The following table contains calculated volume per atom, density and formation energy for 7 crystals of three elements. All calculations used MACE-MPA-0 and were run in MACE 0.3.16.

| crystal | volume per atom (Å³) | density (g/cm³) | formation energy (eV/atom) |
|---|---|---|---|
| ZrCdSb2 (P3m1) | 30.8 | 6.03 | -0.0887 |
| Mg3B2O6 (Pnnm) | 9.6 | 2.99 | -2.8043 |
| HfTa3O8 (Cmmm) | 10.5 | 11.14 | -2.8101 |
| Na3LiO2 (Pn-3m) | 13.3 | 2.24 | -1.3668 |
| SiGe3O8 (P3) | 17.8 | 2.91 | -2.0642 |
| Ta2Zn2O7 (Fd-3m) | 12.5 | 7.28 | -2.3252 |
| PaSO (half-Heusler) | 18.4 | 8.38 | -2.2164 |

The volume per atom ranges from 9.6 Å³ for Mg3B2O6 to 30.8 Å³ for ZrCdSb2. As a rule, though not in every case, the formation energy is higher for crystals whose volume per atom is larger. PaSO and Na3LiO2 depart from this trend: PaSO has the larger volume per atom (18.4 Å³ against 13.3 Å³), yet its formation energy is lower (-2.2164 eV/atom against -1.3668 eV/atom).